Below are mean nearest-neighbour distance and surface energy of 10 films with (100) faces. All values come from SevenNet-0 calculations run in SevenNet.

| crystal | crystal structure | film | mean nearest-neighbour distance (Å) | surface energy (J/m²) |
|---|---|---|---|---|
| FeCo(100) | Cmmm | 7.0 Å | 2.45 | 2.64 |
| Mo2SiC(100) | Pmn2_1 | 6.0 Å | 2.11 | 2.35 |
| NiCu2(100) | Immm | 5.0 Å | 2.40 | 1.78 |
| CoNiCu2(100) | I-4m2 | 7.1 Å | 2.47 | 1.70 |
| HfO2(100) | P4_2/nmc | 9.0 Å | 2.07 | 1.36 |
| Si2GeC(100) | Pmn2_1 | 6.5 Å | 2.00 | 0.77 |
| BeO(100) | P4_2/mnm | 7.0 Å | 1.57 | 0.77 |
| LiLaSb2(100) | P4/nmm | 8.7 Å | 2.87 | 0.73 |
| Ga5Sb4As(100) | Imm2 | 6.5 Å | 2.58 | 0.38 |
| CsCSN(100) | Pnma | 4.0 Å | 1.76 | 0.09 |

No clear link between the mean nearest-neighbour distance and the surface energy is visible here. LiLaSb2(100) has the largest mean nearest-neighbour distance (2.87 Å), BeO(100) the smallest (1.57 Å).